Single layers: band gap, ionisation energy and electron affinity

The table below lists band gap, ionisation energy and electron affinity for 12 single layers, all calculated with WC in SIESTA. Structural relaxation preceded these calculations and was done with PBEsol.

```json
[
  {"crystal": "ZrSnS4", "band gap (eV)": 0.165, "ionisation energy (eV)": 6.5, "electron affinity (eV)": 6.30},
  {"crystal": "NiPO3", "band gap (eV)": 0.885, "ionisation energy (eV)": 7.2, "electron affinity (eV)": 6.36},
  {"crystal": "MgNiBr3Cl", "band gap (eV)": 0.908, "ionisation energy (eV)": 6.2, "electron affinity (eV)": 5.28},
  {"crystal": "BiSbTeSeS", "band gap (eV)": 1.016, "ionisation energy (eV)": 5.9, "electron affinity (eV)": 4.83},
  {"crystal": "BiSbTeS2", "band gap (eV)": 1.131, "ionisation energy (eV)": 6.1, "electron affinity (eV)": 4.93},
  {"crystal": "MnPO3", "band gap (eV)": 1.274, "ionisation energy (eV)": 6.7, "electron affinity (eV)": 5.40},
  {"crystal": "Si3As2P", "band gap (eV)": 1.458, "ionisation energy (eV)": 5.3, "electron affinity (eV)": 3.85},
  {"crystal": "SiAs", "band gap (eV)": 1.591, "ionisation energy (eV)": 5.3, "electron affinity (eV)": 3.69},
  {"crystal": "WMo3Se8", "band gap (eV)": 1.601, "ionisation energy (eV)": 5.4, "electron affinity (eV)": 3.82},
  {"crystal": "WMoSe4", "band gap (eV)": 1.626, "ionisation energy (eV)": 5.4, "electron affinity (eV)": 3.75},
  {"crystal": "SiP", "band gap (eV)": 1.684, "ionisation energy (eV)": 5.6, "electron affinity (eV)": 3.91},
  {"crystal": "WSe2", "band gap (eV)": 1.759, "ionisation energy (eV)": 5.3, "electron affinity (eV)": 3.54}
]
```

- Averaged over the 3 crystals that contain tungsten, the ionisation energy is 5.4 eV, against 6.1 eV for the rest.
- In most cases, a crystal whose electron affinity is larger also has a higher ionisation energy.
- Against the trend, Si3As2P combines a larger electron affinity than WMoSe4 (3.85 eV versus 3.75 eV) with a lower ionisation energy (5.3 eV versus 5.4 eV).